**Table of formation energies for crystals of space group Imma**

11 crystals of space group Imma were calculated with PBEsol in VASP 6.6.1. The table gives their formation energies. The mean atomic mass is derived from the composition alone, not from the calculations.

```
crystal    formation energy (eV/atom)  mean atomic mass (u)
AuPd                            -0.07                   152
PtSnTe4                         -0.21                   137
SrCuPt                          -0.49                   115
TiCoIr                          -0.45                   100
ZrAlAg                          -0.33                    75
YAlSe3                          -1.21                    71
AlCuMo                          -0.17                    62
LuVO3                           -2.92                    55
ZnCdSb2O7                       -1.42                    48
BaLiCuO2                        -1.72                    48
Cr2FeO4                         -1.73                    32
```

The formation energy and the mean atomic mass tend to increase together across the table. AlCuMo and SrCuPt go against this: AlCuMo has the higher formation energy (-0.17 eV/atom against -0.49 eV/atom), yet its mean atomic mass is lower, 62 u against 115 u.